Computed maximum zone-centre phonon frequency without LO shift and formation energy for a set of crystals of space group P6_3/mmc that contain lead

For 6 crystals of space group P6_3/mmc that contain lead, the maximum zone-centre phonon frequency without LO shift and formation energy were calculated with PBEsol, using VASP. The table collects the results. Unlike the other columns, the mean atomic mass comes from the chemical formula, not from the calculations.

```
crystal  max. phonon at Γ, no LO shift (cm⁻¹)  mean atomic mass (u)  formation energy (eV/atom)
Pb3BPO3                               1180.52                  88.9                     -1.1380
Li2MgPb                                351.51                  61.3                     -0.2516
LiGePb                                 295.68                  95.6                     -0.0549
V3Pb                                   277.12                  90.0                      0.1954
Na2SnPb                                173.74                  93.0                     -0.1250
PbTe                                   106.30                 167.4                     -0.2361
```

In general, the maximum zone-centre phonon frequency without LO shift is lower where the mean atomic mass is higher, though not in every case. Compare Pb3BPO3 with Li2MgPb: a higher mean atomic mass for Pb3BPO3 (88.9 u against 61.3 u) comes with a higher maximum zone-centre phonon frequency without LO shift (1180.52 cm⁻¹ against 351.51 cm⁻¹). The mean atomic mass hardly separates Pb3BPO3 from V3Pb (88.9 u against 90.0 u). Their maximum zone-centre phonon frequencies without LO shift, 1180.52 cm⁻¹ and 277.12 cm⁻¹, differ clearly.